Calculated values of change in volume per atom and substitution energy, point defects in crystals that contain silicon

The table lists the change in volume per atom and substitution energy of 11 point defects in crystals that contain silicon, calculated with HSE06 in the unnamed plane-wave code.

| crystal | crystal structure | defect | change in volume (%) | substitution energy (eV) |
|---|---|---|---|---|
| CoSi2 | fluorite | Rh-doped, cell of 24 atoms | 1.1 | 0.783 |
| Ta5Si3 | I4/mcm | In-doped, cell of 32 atoms | 1.7 | 2.012 |
| Zr3SiGe2N8 | Imm2 | Nb-doped, cell of 28 atoms | −0.8 | 1.396 |
| Sc5Si3 | P6_3/mcm | Ti-doped, cell of 48 atoms | −0.9 | 0.363 |
| SiC | zinc blende | Cd-doped, cell of 54 atoms | 1.8 | 6.597 |
| TaSi4C5 | P3m1 | Bi-doped, cell of 40 atoms | 1.6 | 4.632 |
| WSi2 | I4/mmm | Ge-doped, cell of 27 atoms | 2.1 | 5.899 |
| NiSi2 | fluorite | In-doped, cell of 48 atoms | 4.6 | 5.305 |
| WMoSi2Ge2 | Amm2 | Zr-doped, cell of 36 atoms | 1.6 | 0.063 |
| Mg2Si | antifluorite | Sn-doped, cell of 48 atoms | 1.3 | 0.019 |
| Ni3Si | Cu3Au type | Bi-doped, cell of 32 atoms | 3.7 | 2.615 |

As a rule, the change in volume per atom rises as the substitution energy rises, although individual crystals deviate. Nb-doped Zr3SiGe2N8 is an exception to this: its substitution energy is higher than that of Zr-doped WMoSi2Ge2 (1.396 eV against 0.063 eV), yet its change in volume per atom is smaller (−0.8 % against 1.6 %). The comparison of Ti-doped Sc5Si3 with Sn-doped Mg2Si gives another exception. Although Ti-doped Sc5Si3 has a higher substitution energy (0.363 eV versus 0.019 eV), its change in volume per atom is smaller: −0.9 % against 1.3 % for Sn-doped Mg2Si. At 6.597 eV, the substitution energy of Cd-doped SiC is the highest in the set. The substitution energy of Sn-doped Mg2Si, 0.019 eV, is the lowest.

Only neutral defects are considered, and atoms are exchanged with the pure elements in the energies given.